Listed here are 7 crystals of two elements with their band gap, effective hole mass and effective electron mass, each obtained from a PBE calculation in CP2K 2026.2. The crystal structures used here had been relaxed beforehand with PBEsol. As is usual for PBE, the band gaps here are likely smaller than measured ones.

| crystal | band gap (eV) | hole mass (mₑ) | electron mass (mₑ) |
|---|---|---|---|
| Si7Ge3 (R3m) | 0.5 | 0.16 | 0.26 |
| Al2Se3 (R-3c) | 1.2 | 0.51 | 0.10 |
| Al2S3 (R-3c) | 2.5 | 0.72 | 0.46 |
| NaBr (rock salt) | 4.2 | 0.98 | 0.31 |
| PbF2 (Pnma) | 4.2 | 1.68 | 0.82 |
| K2S3 (Cmc2_1) | 1.3 | 2.24 | 0.57 |
| RbO (Immm) | 1.9 | 2.62 | 0.63 |

- With some exceptions, the crystals whose effective hole mass is larger also show a larger effective electron mass.
- The trend does not hold for Al2Se3 and Si7Ge3. Although Al2Se3 has the larger effective hole mass (0.51 mₑ against 0.16 mₑ), its effective electron mass is smaller: 0.10 mₑ against 0.26 mₑ.
- The largest effective hole mass in the table belongs to RbO, at 2.62 mₑ, and the smallest to Si7Ge3, at 0.16 mₑ.